Screening crystals of three elements by density of states near the Fermi level, density, mean nearest-neighbour distance and formation energy

The table below lists the density of states near the Fermi level, density, mean nearest-neighbour distance and formation energy of 8 crystals of three elements, calculated with PBEsol in the unnamed plane-wave code.

```
crystal	DOS within 0.2 eV of the Fermi level (states/eV per atom)	density (g/cm³)	mean nearest-neighbour distance (Å)	formation energy (eV/atom)
Ti3CN2 (I4/mmm)	0.3	5.4	2.1054	-1.620
Mo2AlN (P6_3/mmc)	0.8	7.7	2.2968	-0.305
MgCuP (P6_3/mmc)	0.1	4.3	2.4455	-0.416
Nb2GeSn (P-6m2)	0.9	6.2	2.5469	1.041
TiAlCu2 (Heusler)	0.4	6.3	2.5796	-0.328
NbCoSi2 (P4/mmm)	0.7	6.7	2.5961	-0.373
AgPd2Sn (Heusler)	0.4	11.2	2.7677	-0.413
ZrAu7Pt (Imm2)	0.6	17.9	2.7994	-0.219
```

- ZrAu7Pt has the highest density in the set, at 17.9 g/cm³, while the lowest density belongs to MgCuP, at 4.3 g/cm³.
- On the whole, the larger the mean nearest-neighbour distance, the higher the density.
- Compare Nb2GeSn and Mo2AlN. The mean nearest-neighbour distance of Nb2GeSn (2.5469 Å) is larger than that of Mo2AlN (2.2968 Å), but the density of Nb2GeSn (6.2 g/cm³) is lower than that of Mo2AlN (7.7 g/cm³).